**Electron affinity, ionisation energy and minimum direct gap for a set of films with (100) faces that contain oxygen**

In SIESTA 5.4.2, we ran PW91 calculations on 6 films with (100) faces that contain oxygen. The table holds the resulting electron affinity, ionisation energy and minimum direct gap. Note the two steps: the structures were relaxed with PBE, and the properties were calculated afterwards with a different method.

```json
[
  {"crystal": "CsClO3(100)", "crystal structure": "Pmn2_1", "film": "9.8 Å", "electron affinity (eV)": 0.76, "ionisation energy (eV)": 5.938, "minimum direct gap (eV)": 5.2},
  {"crystal": "HfO2(100)", "crystal structure": "P4_2/nmc", "film": "10.8 Å", "electron affinity (eV)": 1.95, "ionisation energy (eV)": 5.810, "minimum direct gap (eV)": 3.9},
  {"crystal": "LaAlO3(100)", "crystal structure": "I4/mcm", "film": "8.1 Å", "electron affinity (eV)": 2.34, "ionisation energy (eV)": 6.092, "minimum direct gap (eV)": 3.8},
  {"crystal": "Mg5ZnO6(100)", "crystal structure": "C2/m", "film": "4.5 Å", "electron affinity (eV)": 3.06, "ionisation energy (eV)": 3.614, "minimum direct gap (eV)": 0.6},
  {"crystal": "Ga2O3(100)", "crystal structure": "C2/m", "film": "12.1 Å", "electron affinity (eV)": 5.19, "ionisation energy (eV)": 7.069, "minimum direct gap (eV)": 1.9},
  {"crystal": "HfGeO4(100)", "crystal structure": "Cmmm", "film": "16.5 Å", "electron affinity (eV)": 6.96, "ionisation energy (eV)": 7.709, "minimum direct gap (eV)": 0.8}
]
```

As a tendency, a crystal with a larger electron affinity has a smaller minimum direct gap. Ga2O3(100) and Mg5ZnO6(100) go against this tendency. The electron affinity is 5.19 eV for Ga2O3(100) and 3.06 eV for Mg5ZnO6(100), so it is larger for Ga2O3(100), but the minimum direct gap of Ga2O3(100) is larger: 1.9 eV compared with 0.6 eV. The largest minimum direct gap in the table belongs to CsClO3(100) and the smallest minimum direct gap to Mg5ZnO6(100).